Calculated lattice parameter a, Fermi velocity and formation energy for crystals of the Cu3Au type

The table lists 8 crystals of the Cu3Au type. For each, it gives the lattice parameter a, Fermi velocity and formation energy. All values were calculated with r2SCAN in VASP.

| crystal | a (Å) | mean Fermi velocity (×10⁵ m/s) | formation energy (eV/atom) |
|---|---|---|---|
| VRh3 | 3.78 | 5.10 | -0.4163 |
| MnCo3 | 3.61 | 3.32 | -0.0074 |
| Ti3Cu | 3.96 | 1.62 | 0.0372 |
| YZr3 | 4.65 | 3.48 | 0.1526 |
| Zr3Cu | 4.30 | 2.80 | 0.0668 |
| Ti3Rh | 3.99 | 2.57 | -0.2975 |
| CeZr3 | 4.60 | 3.40 | 0.1331 |
| Au3Pb | 4.34 | 9.29 | 0.0721 |

The top value of the formation energy belongs to YZr3: 0.1526 eV/atom. The bottom value belongs to VRh3: -0.4163 eV/atom. Compare the lattice parameter a with the formation energy. Crystals with a larger lattice parameter a mostly have a higher formation energy too. This is a tendency, not a rule.

Not every pair fits. VRh3 has the larger lattice parameter a, 3.78 Å compared with 3.61 Å for MnCo3. Its formation energy, -0.4163 eV/atom, is lower than the -0.0074 eV/atom of MnCo3. Consider the crystals that contain zirconium. There are 3 of them. On average their formation energy is 0.1175 eV/atom, against -0.1224 eV/atom for the others. Ti3Cu and Ti3Rh have nearly the same lattice parameter a: 3.96 Å and 3.99 Å. Their formation energy differs clearly: 0.0372 eV/atom and -0.2975 eV/atom.